Using PET-OMat-S in UPET 0.3.1, we calculated the maximum shift of a host atom and defect formation energy of 13 point defects in crystals that contain nitrogen, and the results are collected in the table below.

```
crystal    crystal structure                                                                    defect  max. shift of a host atom (Å)  defect formation energy (eV)
Sc3AlInN5                R3m                                Sc vacancy (site 3 of 3), cell of 29 atoms                            0.2                           8.7
ScInN2                  C2/m                                              Sc vacancy, cell of 31 atoms                            0.2                           8.2
YSc2InN4                Pmm2  Ne interstitial, +2% biaxial strain in the (001) plane, cell of 33 atoms                            0.5                           5.1
Sc3AlN4                 R-3m                                N vacancy (next to 6 Sc), cell of 31 atoms                            0.1                           3.9
Mg2SiSnN4                I-4                                       Sn-on-Si antisite, cell of 32 atoms                            0.3                           3.7
Sc2AlInN4               P3m1                       N vacancy (next to 1 Al and 3 Sc), cell of 31 atoms                            0.1                           3.4
SrLiN               P4_2/mmc                                         Sr interstitial, cell of 25 atoms                            1.3                           2.9
Al5As2PN2                R3m                                Al vacancy (site 5 of 5), cell of 29 atoms                            0.3                           2.5
WMoN2                   P3m1                        N vacancy (next to 1 Mo and 3 W), cell of 35 atoms                            0.2                           1.5
ZrTiN2                  R-3m                                       Zr-on-Ti antisite, cell of 28 atoms                            0.0                           0.0
ZnSnN2                   R3m                       N vacancy (next to 1 Sn and 3 Zn), cell of 27 atoms                            0.4                          -0.3
ZrTlCuN2               P-4m2                                         Zr interstitial, cell of 41 atoms                            0.9                          -1.2
Ge2SiN4                I-42d                                       Si-on-Ge antisite, cell of 28 atoms                            0.1                          -2.3
```

As far as this table goes, the maximum shift of a host atom and the defect formation energy seem to be unrelated. Those 4 crystals that contain indium come out at 6.3 eV for the mean defect formation energy, and the remaining crystals at 1.2 eV. The defect formation energy spans the range from -2.3 eV for the Si-on-Ge antisite in Ge2SiN4 to 8.7 eV for the Sc vacancy in Sc3AlInN5.

All defects considered are neutral. Their energies are given for atoms swapped with the pure elements.